# Computed formation energy, band gap and volume per atom of crystals of space group R32

For 6 crystals of space group R32, the formation energy, band gap and volume per atom were calculated at the PBE level in CP2K. The results are tabulated below.

| crystal | formation energy (eV/atom) | band gap (eV) | volume per atom (Å³) |
|---|---|---|---|
| Cr3Mo3Sn2 | 0.2672 | 0.0 | 15.54 |
| TaNb2N3 | -1.1715 | 0.0 | 10.97 |
| Cr3Mo3Ge2 | -0.0525 | 0.0 | 13.83 |
| Cr3Mo3Si2 | -0.2526 | 0.0 | 13.24 |
| Ta2NbN3 | -1.2012 | 0.0 | 10.90 |
| InBiO3 | -1.1766 | 1.7 | 15.45 |

In most cases, the crystals with the higher formation energy also showed the larger volume per atom. Cr3Mo3Si2 and InBiO3 went against this trend. Cr3Mo3Si2 had the higher formation energy of the two (-0.2526 eV/atom against -1.1766 eV/atom), yet its volume per atom was smaller: 13.24 Å³ against 15.45 Å³.